### Crystals of space group C2/m that contain oxygen: formation energy, maximum atomic spin moment and volume per atom

I calculated the formation energy, maximum atomic spin moment and volume per atom of 14 crystals of space group C2/m that contain oxygen with PBE+U, running VASP 6.6.1, and set out the values in the table below.

| crystal | formation energy (eV/atom) | max. spin moment of an atom (μB) | volume per atom (Å³) |
|---|---|---|---|
| Zn2CoNiO4 | -1.43 | 2.7 | 9.9 |
| CsFe4O5F | -1.45 | 4.2 | 13.0 |
| Mn2CrCu3O6 | -1.60 | 4.0 | 11.9 |
| Cs2Co2Sb2O7 | -1.66 | 2.9 | 21.5 |
| Li2Ni2TeO6 | -1.72 | 1.8 | 10.6 |
| VMn5Co2O12 | -1.73 | 4.0 | 10.2 |
| Li3Cr2AuO6 | -1.86 | 3.0 | 9.9 |
| KLi7Fe2O6 | -1.89 | 3.6 | 11.7 |
| Na2MnO3 | -1.92 | 3.2 | 10.9 |
| LaMn5Co2O12 | -2.08 | 4.0 | 10.6 |
| V3Fe3O8 | -2.12 | 4.3 | 11.4 |
| Sr2FeSbO6 | -2.53 | 4.3 | 12.9 |
| GdWClO4 | -2.74 | 6.8 | 18.7 |
| K2Ta4Mn2O13 | -2.99 | 4.6 | 14.9 |

The formation energy ranges from -2.99 eV/atom for K2Ta4Mn2O13 to -1.43 eV/atom for Zn2CoNiO4. On the whole, crystals with a higher formation energy have a smaller maximum atomic spin moment, although there are exceptions. I note an exception in CsFe4O5F and Li3Cr2AuO6. Although CsFe4O5F has a higher formation energy (-1.45 eV/atom) than Li3Cr2AuO6 (-1.86 eV/atom), its maximum atomic spin moment of 4.2 μB is larger than the 3.0 μB found for Li3Cr2AuO6. Li2Ni2TeO6 and VMn5Co2O12 have nearly the same formation energy, -1.72 eV/atom and -1.73 eV/atom, but clearly different maximum atomic spin moments: 1.8 μB and 4.0 μB.